Computed volume per atom and formation energy of crystals that contain palladium

The values in the table were obtained from MACE-MPA-0 calculations in MACE and cover the volume per atom and formation energy of 14 crystals that contain palladium. The mean atomic mass was taken from the chemical formula and was not calculated.

```
crystal      structure  mean atomic mass (u)  volume per atom (Å³)  formation energy (eV/atom)
Au2PdSn          F-43m                 154.8                18.531                       -0.19
CsRbHgPdI6      P4/nmm                 128.7                45.556                       -0.91
RbKPd3Te4         Fdd2                 106.0                31.302                       -0.64
Pd2Rh             C2/m                 105.2                14.986                        0.07
ZrHfPdPtSi2     Pmc2_1                 104.6                16.431                       -1.07
LaPd2As2        I4/mmm                 100.3                19.728                       -0.92
Pd2Pt2Si3Ge         Pm                  95.0                15.367                       -0.58
CoPd              R-3m                  82.7                13.457                        0.10
FePd              R-3m                  81.1                14.086                        0.01
TiPd         CsCl type                  77.1                16.165                       -0.46
CaPd         CsCl type                  73.2                21.922                       -0.68
NiPd2IrSi4          Pm                  72.0                14.081                       -0.56
Ni3PdGe4        P2_1/m                  71.6                14.423                       -0.33
KNaPd4O6           R3m                  48.6                16.580                       -0.89
```

Of the crystals in the table, CoPd had the highest formation energy, at 0.10 eV/atom, and ZrHfPdPtSi2 the lowest formation energy, at -1.07 eV/atom. The formation energy and the volume per atom mostly ran in opposite directions: crystals with a higher formation energy generally showed a smaller volume per atom.

The tendency did not hold for RbKPd3Te4 and ZrHfPdPtSi2. Although the formation energy of RbKPd3Te4 was higher (-0.64 eV/atom, compared with -1.07 eV/atom), its volume per atom came out larger (31.302 Å³, compared with 16.431 Å³). Another exception was found for Au2PdSn and Pd2Pt2Si3Ge. Although the formation energy of Au2PdSn was higher (-0.19 eV/atom, compared with -0.58 eV/atom for Pd2Pt2Si3Ge), its volume per atom of 18.531 Å³ was larger than the 15.367 Å³ of Pd2Pt2Si3Ge.